**Films with (110) faces: density of states near the Fermi level, mean nearest-neighbour distance and work function**

We start from a table of 9 films with (110) faces. For each one it gives the density of states near the Fermi level, mean nearest-neighbour distance and work function, as calculated with PBEsol in VASP 6.6.1.

```
crystal        crystal structure                     film  DOS within 0.2 eV of the Fermi level (states/eV per atom)  mean nearest-neighbour distance (Å)  work function (eV)
Au(110)                      bcc                    4.6 Å                                                       0.32                               2.8036               5.462
TiAg2Au(110)              P4/mmm                    7.1 Å                                                       0.85                               2.7702               4.559
Hf3TaAl4(110)                  –  12 Å, Ta at the surface                                                       0.69                               2.7075               3.932
Mg2CuAu(110)                   –   9 Å, Cu at the surface                                                       0.40                               2.6902               3.846
Ti2CuAu(110)                P4mm                    9.0 Å                                                       0.85                               2.5907               4.474
TiCo(110)                      –  12 Å, Ti at the surface                                                       0.98                               2.4721               4.168
MoAs(110)                 I4_1md                    8.2 Å                                                       0.99                               2.4669               4.461
Fe2CoNi(110)                Pmmm                    8.1 Å                                                       1.09                               2.4350               5.037
NiSi(110)                   Pmmn                    6.6 Å                                                       0.31                               2.3113               4.883
```

Knowing the mean nearest-neighbour distance of a crystal here tells us little about its work function. In this set, no crystal has a work function above that of Au(110) (5.462 eV), and none has one below that of Mg2CuAu(110) (3.846 eV).